## Maximum atomic spin moment and density of states near the Fermi level of point defects in crystals that contain iron

Below are maximum atomic spin moment and density of states near the Fermi level of 16 point defects in crystals that contain iron, calculated with PBEsol using SIESTA 5.4.2.

```
crystal      crystal structure                               defect  max. spin moment of an atom (μB)  DOS within 0.4 eV of the Fermi level (states/eV per atom)
FeNiPt2                 P4/mmm                               25% Co                              3.17                                                      1.036
MnFe2Co4Ni5               Pmmm                               25% Cu                              2.81                                                      0.992
Fe2Co3Ni3                 P4mm                             12.5% Ru                              2.72                                                      0.987
Fe3Co4                    I4mm                               25% Pd                              2.80                                                      0.949
FeBr2                        –                        25% Cu, sheet                              3.56                                                      0.844
Fe5CoNi2Pt2               Pmm2                               10% Cu                              2.90                                                      0.829
MnFePt6                 P4/mmm                             8.33% Ag                              3.94                                                      0.827
Fe3Co2Ni7                 Pmm2                             14.3% Pt                              2.85                                                      0.806
Fe5Co4Ni                P4/mmm                               10% Cu                              2.71                                                      0.804
CaTaFe4                  F-43m           Hf-doped, cell of 24 atoms                              1.68                                                      0.765
Fe3Sn                 P6_3/mmc           Ni-doped, cell of 24 atoms                              2.29                                                      0.752
Fe6Ge2B                  P-62m  Fe-on-Ge antisite, cell of 27 atoms                              2.44                                                      0.724
NaFe4Sb12                 Im-3                             12.5% Ni                              0.83                                                      0.623
AlFe2O4                 spinel           Pb-doped, cell of 28 atoms                              3.82                                                      0.508
Ga2FeS4                      –    Cu-doped, sheet, cell of 28 atoms                              2.99                                                      0.486
FeCuSe2                  P-42m  Cu-on-Fe antisite, cell of 32 atoms                              3.04                                                      0.411
```

The density of states near the Fermi level is highest for FeNiPt2 with 25% Co and lowest for the Cu-on-Fe antisite in FeCuSe2, at 1.036 states/eV per atom and 0.411 states/eV per atom respectively. In this table, density of states near the Fermi level and maximum atomic spin moment show no clear relation. For the 6 entries that contain nickel, the mean density of states near the Fermi level comes to 0.909 states/eV per atom, while the rest come to 0.689 states/eV per atom.